# Calculated band gap and mean nearest-neighbour distance of single layers that contain selenium

The band gap and mean nearest-neighbour distance of 7 single layers that contain selenium are shown below. They were computed with GPAW 26.7.0 at the PBE+D3 level.

| crystal | band gap (eV) | mean nearest-neighbour distance (Å) |
|---|---|---|
| Sb2TeSe2 | 0.78 | 2.8836 |
| BiSbSe3 | 0.68 | 2.8692 |
| SnSe2 | 0.78 | 2.7344 |
| InSe | 1.54 | 2.6636 |
| ZnSnSe2 | 1.31 | 2.5673 |
| GaSe | 1.90 | 2.4726 |
| Ga2SeS | 2.11 | 2.4253 |

The band gap and the mean nearest-neighbour distance tend to move in opposite directions. A larger band gap usually goes with a smaller mean nearest-neighbour distance. Sb2TeSe2 and BiSbSe3 are an exception. Sb2TeSe2 has the larger band gap (0.78 eV against 0.68 eV). Yet its mean nearest-neighbour distance is larger, at 2.8836 Å against 2.8692 Å. Ga2SeS has the largest band gap in the table (2.11 eV). The smallest belongs to BiSbSe3 (0.68 eV).